Calculations with LDA in Quantum ESPRESSO 7.5 gave the density of states near the Fermi level and substitution energy shown here for 6 point defects in crystals that contain nickel.

| crystal | crystal structure | defect | DOS within 0.4 eV of the Fermi level (states/eV per atom) | substitution energy (eV) |
|---|---|---|---|---|
| CoNi3Si8 | Pmmm | Zn-doped, cell of 24 atoms | 0.29 | 3.4 |
| AlNi | CsCl type | In-doped, cell of 32 atoms | 0.40 | 1.5 |
| LaNiBN | P4/nmm | Zn-doped, cell of 32 atoms | 0.41 | 1.2 |
| CoNiSi4 | P4/nmm | As-doped, cell of 48 atoms | 0.19 | 1.0 |
| Co3NiSi8 | Pmmm | Pt-doped, cell of 24 atoms | 0.23 | 0.4 |
| TiNiCu | I4mm | Pd-doped, cell of 27 atoms | 0.50 | -0.2 |

A relation between density of states near the Fermi level and substitution energy cannot be made out from these values. Of all entries, Zn-doped CoNi3Si8 has the highest substitution energy, 3.4 eV, and Pd-doped TiNiCu the lowest substitution energy, -0.2 eV. The energies listed are for neutral defects, with the pure elements as the reservoir for exchanged atoms.